I calculated the change in volume per atom, substitution energy and distance to the site's neighbours for 9 zinc-doped crystals with PBEsol, using the unnamed code, and put the results in the table below.

| crystal | crystal structure | defect | change in volume (%) | substitution energy (eV) | mean distance to neighbours (Å) |
|---|---|---|---|---|---|
| MnCrAs | P4/nmm | Zn-doped, cell of 24 atoms | 2.1 | 0.6 | 2.6171 |
| GaCuSe2 | I-42d | Zn-doped, cell of 40 atoms | 1.5 | 0.4 | 2.4515 |
| SrYCuSe3 | Cmcm | Zn-doped, cell of 36 atoms | 0.6 | 0.6 | 2.4445 |
| AlPd | P2_13 | Zn-doped, cell of 32 atoms | 0.0 | 1.0 | 2.6257 |
| TaC | rock salt | Zn-doped, cell of 54 atoms | −0.1 | 3.8 | 2.2367 |
| HfMoAs4 | Cm | Zn-doped, cell of 36 atoms | −0.1 | 1.1 | 2.9126 |
| Si | Ia-3 | Zn-doped, cell of 64 atoms | −0.1 | 0.7 | 2.4530 |
| Ti6AlInC2 | P4/mmm | Zn-doped, cell of 40 atoms | −0.2 | 0.5 | 2.9022 |
| Cu2HgSnTe4 | I-42m | Zn-doped, cell of 32 atoms | −1.3 | −0.4 | 2.6633 |

The substitution energy ranges from −0.4 eV for Zn-doped Cu2HgSnTe4 up to 3.8 eV for Zn-doped TaC. As far as this table goes, the distance to the site's neighbours doesn't follow the substitution energy in any consistent way.

The defects are neutral, and their energies refer to atoms exchanged with the pure elements.